Crystals that contain lithium, calculated volume per atom and density

Table lists 10 crystals that contain lithium with volume per atom and density, calculated with PBE in VASP. The mean atomic mass column comes from the formula, not from the calculations.

```
crystal	structure	volume per atom (Å³)	mean atomic mass (u)	density (g/cm³)
Li3B2	P6/mmm	13.49	8.5	1.04
LiBe4	Im-3m	11.79	8.6	1.21
Li3HS	Pm-3m	10.92	10.8	1.64
LiF	R32	11.93	13.0	1.80
LiCl	Cc	16.78	21.2	2.10
Li3TlF2	R-3m	17.86	43.9	4.08
LiSe4	P4/mmm	25.94	64.6	4.13
Li2W	P4/nmm	15.91	65.9	6.88
LiSm	rock salt	29.69	78.7	4.40
LiOs2	Immm	13.41	129.1	15.99
```

Crystals with a higher mean atomic mass mostly have a higher density as well. Exception: LiSm has the higher mean atomic mass (78.7 u vs 65.9 u for Li2W), but its density is lower (4.40 g/cm³ vs 6.88 g/cm³).

For LiSm the mean atomic mass is higher than for Li2W, yet LiSm has the lower density. Its atoms occupy 29.69 Å³ each, those of Li2W 15.91 Å³. The highest density belongs to LiOs2 (15.99 g/cm³) and the lowest to Li3B2 (1.04 g/cm³).

Volumes from PBE tend to be slightly larger than measured ones, which makes the densities slightly too low.